Calculations with optB88-vdW in CP2K gave the formation energy, band gap, density and lattice parameter a listed here. The table holds 9 crystals of space group I-42d.

```json
[
  {"crystal": "CdSnSb2", "formation energy (eV/atom)": -0.0205, "band gap (eV)": 0.00, "density (g/cm³)": 5.35, "a (Å)": 6.683},
  {"crystal": "InAuTe2", "formation energy (eV/atom)": -0.2322, "band gap (eV)": 0.00, "density (g/cm³)": 6.72, "a (Å)": 6.545},
  {"crystal": "AlAgTe2", "formation energy (eV/atom)": -0.3741, "band gap (eV)": 1.01, "density (g/cm³)": 5.09, "a (Å)": 6.469},
  {"crystal": "CdGeAs2", "formation energy (eV/atom)": -0.0901, "band gap (eV)": 0.00, "density (g/cm³)": 5.19, "a (Å)": 6.091},
  {"crystal": "MgCdS2", "formation energy (eV/atom)": -1.1857, "band gap (eV)": 1.94, "density (g/cm³)": 3.36, "a (Å)": 5.822},
  {"crystal": "AgGaS2", "formation energy (eV/atom)": -0.6451, "band gap (eV)": 0.81, "density (g/cm³)": 4.50, "a (Å)": 5.818},
  {"crystal": "GaAlAs2", "formation energy (eV/atom)": -0.4846, "band gap (eV)": 0.89, "density (g/cm³)": 4.30, "a (Å)": 5.753},
  {"crystal": "GaAuS2", "formation energy (eV/atom)": -0.4692, "band gap (eV)": 0.00, "density (g/cm³)": 6.25, "a (Å)": 5.711},
  {"crystal": "LiGaS2", "formation energy (eV/atom)": -1.2068, "band gap (eV)": 2.74, "density (g/cm³)": 2.87, "a (Å)": 5.582}
]
```

There is a tendency here. A larger band gap mostly means a lower density. The tendency does not hold for AlAgTe2 and AgGaS2. The band gap is 1.01 eV for AlAgTe2 and 0.81 eV for AgGaS2. The density is 5.09 g/cm³ for AlAgTe2 and 4.50 g/cm³ for AgGaS2, so higher for AlAgTe2.